Calculated distance to the site's neighbours and change in volume per atom of point defects in crystals that contain sulfur

Distance to the site's neighbours and change in volume per atom, calculated with r2SCAN+rVV10 in the unnamed plane-wave code, for 10 point defects in crystals that contain sulfur. Values are below.

| crystal | crystal structure | defect | mean distance to neighbours (Å) | change in volume (%) |
|---|---|---|---|---|
| ZnS | zinc blende | 25% Co | 2.2893 | -1.32 |
| Hg5Te2Se2S | Cm | Al-doped, cell of 30 atoms | 2.4980 | -0.91 |
| MoTeS | R3m | 25% As | 2.5225 | -0.53 |
| ZnHgS2 | P3m1 | P-doped, cell of 36 atoms | 2.3909 | -0.09 |
| Mo2TeSeS2 | P3m1 | Al-doped, cell of 36 atoms | 2.4766 | 0.36 |
| ReMo3S8 | Pmm2 | 6.25% Br | 2.6387 | 1.34 |
| HfS3 | P2_1/m | I-doped, cell of 32 atoms | 2.8888 | 1.36 |
| HfS2 | CdI2 type | Sr-doped, cell of 27 atoms | 2.8284 | 1.67 |
| FeS2 | Pnnm | Rh-doped, cell of 24 atoms | 2.3308 | 2.56 |
| CuInS2 | I-42d | 25% Mo | 2.2937 | 4.26 |

Change in volume per atom and distance to the site's neighbours do not follow each other here in any clear way. Largest value of distance to the site's neighbours is for I-doped HfS3 (2.8888 Å). Smallest is for ZnS with 25% Co (2.2893 Å).